## Crystals of space group P6/mmm: maximum zone-centre phonon frequency without LO shift, Poisson's ratio and volume per atom

Using PBE in GPAW 26.7.0, we obtain the maximum zone-centre phonon frequency without LO shift, Poisson's ratio and volume per atom of 9 crystals of space group P6/mmm. The table below lists the results.

| crystal | max. phonon at Γ, no LO shift (cm⁻¹) | Poisson's ratio | volume per atom (Å³) |
|---|---|---|---|
| Li2La | 276.1 | 0.27 | 26.79 |
| Ag2Hg | 135.6 | 0.43 | 19.62 |
| Ti | 219.2 | 0.27 | 17.10 |
| Li2Ag | 391.2 | 0.32 | 16.43 |
| YB2 | 603.3 | 0.14 | 12.05 |
| HfB2 | 800.8 | 0.14 | 9.99 |
| TaB2 | 797.2 | 0.23 | 9.22 |
| TiB2 | 884.1 | 0.12 | 8.57 |
| VB2 | 918.1 | 0.17 | 7.89 |

The maximum zone-centre phonon frequency without LO shift ranges from 135.6 cm⁻¹ for Ag2Hg to 918.1 cm⁻¹ for VB2. Where the maximum zone-centre phonon frequency without LO shift is higher, the volume per atom is mostly smaller. An exception is Li2La: its maximum zone-centre phonon frequency without LO shift of 276.1 cm⁻¹ is higher than that of Ag2Hg (135.6 cm⁻¹), while its volume per atom of 26.79 Å³ is larger than that of Ag2Hg (19.62 Å³). Splitting the table, we find a mean maximum zone-centre phonon frequency without LO shift of 800.7 cm⁻¹ for the 5 crystals that contain boron and of 255.5 cm⁻¹ for the rest.